**The density of states near the Fermi level and work function of films that contain tin from calculation**

I ran r2SCAN+SOC calculations in the unnamed code for 12 films that contain tin, and the table gives their density of states near the Fermi level and work function. Before these calculations, I relaxed the crystal structures with PBEsol.

| crystal | crystal structure | film | DOS within 0.2 eV of the Fermi level (states/eV per atom) | work function (eV) |
|---|---|---|---|---|
| ThAg2SnP2O2(100) | – | 8 Å, Sn at the surface | 0.55 | 4.95 |
| Pt4Si2GeSn(100) | – | 7 Å, Sn at the surface | 0.36 | 4.79 |
| In2Cu3Au9Sn4(110) | – | 8 Å, Sn at the surface | 0.40 | 4.53 |
| CuAg2Sn(100) | P2_1/m | 14.6 Å | 0.27 | 4.38 |
| AuSn2Sb2(100) | Aea2 | 13.1 Å | 0.33 | 4.28 |
| Ge2SnPb2C(100) | I-4m2 | 6.2 Å | 0.29 | 4.26 |
| CuSn4(110) | Ccce | 11.1 Å | 0.43 | 4.25 |
| Sn4Pb(100) | I-4m2 | 7.0 Å | 0.35 | 4.21 |
| AuSn2(111) | fluorite | 11.6 Å | 0.37 | 4.18 |
| Sn3Pb2Sb5(100) | – | 15 Å, Pb at the surface | 0.40 | 4.12 |
| Al2Sn(0001) | P6_222 | 13.0 Å | 0.44 | 4.04 |
| Na3Sn(100) | I4/mmm | 9.6 Å | 0.54 | 2.93 |

Of the crystals in the table, ThAg2SnP2O2(100) has the largest work function, at 4.95 eV, and Na3Sn(100) has the smallest work function, at 2.93 eV. In this table, the density of states near the Fermi level and the work function show no clear relation.